Outward shift of the neighbours, maximum shift of a host atom, maximum atomic spin moment and maximum gap near the Fermi level, oxygen vacancies

Calculated outward shift of the neighbours, maximum shift of a host atom, maximum atomic spin moment and maximum gap near the Fermi level of 10 oxygen vacancies. Method PBEsol, program unnamed.

| crystal | crystal structure | defect | mean outward shift of neighbours (Å) | max. shift of a host atom (Å) | max. spin moment of an atom (μB) | max. gap near the Fermi level (eV) |
|---|---|---|---|---|---|---|
| Li2CrO4 | Cmcm | O vacancy (2-fold site), cell of 27 atoms | 1.3 | 1.321 | 0.94 | 1.94 |
| NaV3O8 | P2_1/m | O vacancy (site 1 of 8), cell of 47 atoms | 0.0 | 0.247 | 0.25 | 1.22 |
| Mg2VO3 | Immm | O vacancy (site 2 of 2), cell of 47 atoms | 0.0 | 0.147 | 2.06 | 1.10 |
| MgCr2O4 | I4_1/amd | O vacancy, cell of 27 atoms | -0.1 | 0.132 | 2.32 | 0.83 |
| Al2CoO4 | spinel | O vacancy, cell of 55 atoms | -0.1 | 0.325 | 2.31 | 0.64 |
| Mg3MnO4 | C2/m | O vacancy (next to 5 Mg and 1 Mn), cell of 31 atoms | 0.0 | 0.111 | 4.03 | 0.63 |
| ZnNi3O4 | R-3m | O vacancy (next to 4 Ni and 2 Zn), cell of 31 atoms | -0.1 | 0.228 | 1.31 | 0.54 |
| MnCr2O4 | spinel | O vacancy (site 2 of 2), cell of 27 atoms | -0.1 | 0.283 | 3.79 | 0.51 |
| MnHO2 | P2_1/c | O vacancy (3-fold site), cell of 31 atoms | 0.5 | 0.452 | 3.45 | 0.41 |
| ScFeO3 | R32 | O vacancy (next to 2 Fe), cell of 39 atoms | 0.2 | 0.153 | 3.44 | 0.37 |

Mostly, a crystal with a larger maximum atomic spin moment has a smaller maximum gap near the Fermi level. An exception is the O vacancy in MgCr2O4: its maximum atomic spin moment is larger than that of the O vacancy in ZnNi3O4 (2.32 μB against 1.31 μB), yet its maximum gap near the Fermi level is larger (0.83 eV against 0.54 eV). Averaged over the 3 crystals that contain manganese, maximum atomic spin moment is 3.76 μB. The remaining crystals average 1.80 μB. Of all entries, the O vacancy in Mg3MnO4 has the largest maximum atomic spin moment and the O vacancy in NaV3O8 the smallest maximum atomic spin moment, with 4.03 μB and 0.25 μB.